The following values of maximum atomic spin moment, formation energy and volume per atom were obtained from PBE+U calculations in VASP for 11 crystals of four elements. Unlike the other columns, the mean atomic mass is not calculated but taken from the formula.

```
crystal	max. spin moment of an atom (μB)	formation energy (eV/atom)	mean atomic mass (u)	volume per atom (Å³)
Gd2CdRh2Sn3 (Cmcm)	6.9	-0.634	123.6	23.1
MnAlBO4 (Ccc2)	4.7	-2.837	22.4	12.2
FeBiO2F2 (C2/c)	4.3	-2.161	55.8	14.5
BaLaFe2O5 (Pmma)	4.2	-2.605	52.0	14.2
Ca2VFeO5 (Cc)	4.2	-2.696	29.7	13.0
LiFePO4 (Pnma)	3.8	-2.492	22.5	10.8
Ba2FeReO6 (I4/mmm)	3.7	-2.558	61.3	13.8
CsMnAgO3 (Cmcm)	3.1	-1.340	57.3	16.2
BaMnOF4 (Fdd2)	2.9	-3.041	40.6	14.7
CsCoPO4 (P2_1)	2.7	-2.387	41.0	17.4
LaCrBO5 (P3_1)	2.0	-2.909	35.2	12.6
```

The formation energy is highest for Gd2CdRh2Sn3, at −0.634 eV/atom, and lowest for BaMnOF4, at −3.041 eV/atom. The table shows a tendency for the formation energy to be higher in crystals whose mean atomic mass is higher. An exception is found in BaMnOF4 and LiFePO4: although the mean atomic mass of BaMnOF4 is higher (40.6 u against 22.5 u), its formation energy is lower than that of LiFePO4 (−3.041 eV/atom against −2.492 eV/atom).